For 6 crystals of the WC type that contain nitrogen, the Poisson's ratio, volume per atom, lattice parameter c and transverse speed of sound below were computed with PBEsol using VASP.

| crystal | Poisson's ratio | volume per atom (Å³) | c (Å) | transverse speed of sound (km/s) |
|---|---|---|---|---|
| TiN | 0.245 | 9.56 | 2.68 | 5.60 |
| VN | 0.193 | 8.36 | 2.62 | 6.58 |
| NbN | 0.225 | 10.64 | 2.86 | 5.24 |
| TaN | 0.215 | 10.65 | 2.87 | 4.11 |
| HfN | 0.256 | 11.64 | 2.88 | 3.32 |
| MoN | 0.289 | 9.92 | 2.83 | 4.50 |

The sequence by lattice parameter c and the sequence by volume per atom are identical. Down one group (VN 8.36 Å³, NbN 10.64 Å³, TaN 10.65 Å³), the volume per atom increases at every step.